# Maximum atomic spin moment and maximum gap near the Fermi level across point defects in crystals that contain sulfur

The table below lists 15 point defects in crystals that contain sulfur with their maximum atomic spin moment and maximum gap near the Fermi level, all calculated with r2SCAN+rVV10 in the unnamed code. All structures had first been relaxed with r2SCAN, and the calculations were then done on those structures.

| crystal | crystal structure | defect | max. spin moment of an atom (μB) | max. gap near the Fermi level (eV) |
|---|---|---|---|---|
| SiS2 | – | 6.25% Ga, sheet | 0.1 | 1.57 |
| Ga2Ag2TeS3 | C2 | Pb-doped, cell of 32 atoms | 0.2 | 0.78 |
| Cu2ZnSnS4 | Pmn2_1 | Cl-doped, cell of 32 atoms | 0.2 | 0.66 |
| KAuS | Cmcm | Bi-doped, cell of 24 atoms | 0.2 | 1.28 |
| PbSb2S3O3 | Cm | Sb vacancy, cell of 26 atoms | 0.2 | 0.76 |
| KBiS2 | R-3m | Bi-on-S antisite, cell of 28 atoms | 0.2 | 1.16 |
| Tl3SbS3 | R3m | P-doped, cell of 28 atoms | 0.3 | 0.93 |
| Ga2S3 | Cc | Hg-doped, cell of 40 atoms | 0.4 | 2.05 |
| Sc2S3 | Fddd | Ti-doped, cell of 40 atoms | 0.7 | 0.91 |
| Rb4Ni3Pd3S8 | C2 | Ga-doped, cell of 36 atoms | 0.8 | 0.38 |
| FePS | P2_1/c | Mn-doped, cell of 36 atoms | 1.4 | 0.44 |
| NaCrS2 | R-3m | Br-doped, cell of 28 atoms | 3.0 | 1.35 |
| CsCrS2 | R-3m | Br-doped, cell of 28 atoms | 3.1 | 1.30 |
| In2S3 | R-3c | Fe-doped, cell of 40 atoms | 3.9 | 1.03 |
| MnS | I-4m2 | S interstitial, cell of 33 atoms | 4.2 | 0.73 |

Among these crystals, Hg-doped Ga2S3 has the largest maximum gap near the Fermi level, at 2.05 eV, and Ga-doped Rb4Ni3Pd3S8 the smallest maximum gap near the Fermi level, at 0.38 eV. If we compare the maximum atomic spin moment with the maximum gap near the Fermi level, no consistent pattern appears for these crystals.